Below are 9 sheets that contain selenium with their minimum direct gap and ionisation energy. Every value comes from an optB88-vdW calculation in SIESTA. The crystal structures had been relaxed with r2SCAN+D3(BJ) before these calculations.

| crystal | form | minimum direct gap (eV) | ionisation energy (eV) |
|---|---|---|---|
| AlSe | single layer | 2.9 | 5.22 |
| WMoSe3S | 2 layers | 1.5 | 5.54 |
| Nb2SeS3Br4 | single layer | 1.5 | 5.76 |
| HfSeS | single layer | 1.0 | 6.14 |
| ZrHf3Se8 | single layer | 0.7 | 5.92 |
| Bi2Se3 | single layer | 1.3 | 5.76 |
| BiSbTe2Se | single layer | 1.1 | 5.34 |
| MoSe2 | single layer | 1.5 | 5.64 |
| Mo2SeS3 | 2 layers | 1.6 | 5.20 |

The minimum direct gap ranges from 0.7 eV for ZrHf3Se8 to 2.9 eV for AlSe. In general, the ionisation energy is lower where the minimum direct gap is larger, though not in every case. Nb2SeS3Br4 and BiSbTe2Se go against the tendency. With 1.5 eV against 1.1 eV, the minimum direct gap of Nb2SeS3Br4 is larger, while its ionisation energy, 5.76 eV, is higher than that of BiSbTe2Se, 5.34 eV.